### Properties of crystals of space group I-4m2: volume per atom and density

The following entries cover 10 crystals of space group I-4m2. Their volume per atom and density are calculated values, obtained with PBE in VASP 6.6.1. The column of mean atomic mass is fixed by the formula of each crystal and is not a computed result.

| crystal | volume per atom (Å³) | density (g/cm³) | mean atomic mass (u) |
|---|---|---|---|
| B5P | 8.24 | 2.86 | 14 |
| Cd3Hg2S5 | 26.43 | 5.64 | 90 |
| ZnS | 20.22 | 4.00 | 49 |
| Be | 9.65 | 1.55 | 9 |
| ZnBe2Te3 | 24.92 | 5.18 | 78 |
| ZnCd2S3 | 23.95 | 4.46 | 64 |
| KPd2Se2I | 28.73 | 5.17 | 89 |
| Al3In2As5 | 25.73 | 4.42 | 69 |
| HfC | 14.22 | 11.12 | 95 |
| BaTe | 51.02 | 4.31 | 132 |

Crystals with a larger volume per atom tend to have a higher mean atomic mass as well, although the relation is not strict. One exception is Al3In2As5: its volume per atom of 25.73 Å³ is larger than the 14.22 Å³ of HfC, but its mean atomic mass, 69 u, is lower than that of HfC, 95 u. At one end of the range stands BaTe, with a volume per atom of 51.02 Å³. At the other stands B5P, with 8.24 Å³.